**Calculated density of states near the Fermi level and maximum atomic spin moment of point defects in crystals that contain cobalt**

Listed below are the density of states near the Fermi level and maximum atomic spin moment of 12 point defects in crystals that contain cobalt, as calculated in GPAW with r2SCAN.

| crystal | crystal structure | defect | DOS within 0.4 eV of the Fermi level (states/eV per atom) | max. spin moment of an atom (μB) |
|---|---|---|---|---|
| TiCo2 | cubic Laves | Co-on-Ti antisite, cell of 24 atoms | 1.1 | 1.801 |
| YCo5 | P6/mmm | 10% Ni | 1.0 | 1.854 |
| CoNi | R-3m | Co-on-Ni antisite, cell of 32 atoms | 1.0 | 1.994 |
| BeCo | CsCl type | As-doped, cell of 32 atoms | 0.8 | 0.559 |
| Co | fcc | Zn-doped, cell of 27 atoms | 0.7 | 1.944 |
| AlCoCu | P3m1 | Cu vacancy, cell of 26 atoms | 0.5 | 1.575 |
| FeCo2NiB4 | Amm2 | N interstitial, cell of 25 atoms | 0.4 | 1.624 |
| Fe9Co7 | Pm-3m | 11.1% Ru | 0.3 | 3.105 |
| BaCoO3 | P6_3/mmc | Ba vacancy, cell of 29 atoms | 0.3 | 0.978 |
| Al3CoCuIr | P4mm | Cu vacancy, cell of 23 atoms | 0.3 | 0.800 |
| TaAlCo2 | Heusler | far pair of Ir dopants, cell of 32 atoms | 0.2 | 1.278 |
| Cs2CoF6 | Fm-3m | Ni-doped, cell of 36 atoms | 0.1 | 3.477 |

No clear connection between the maximum atomic spin moment and the density of states near the Fermi level can be discerned in these data.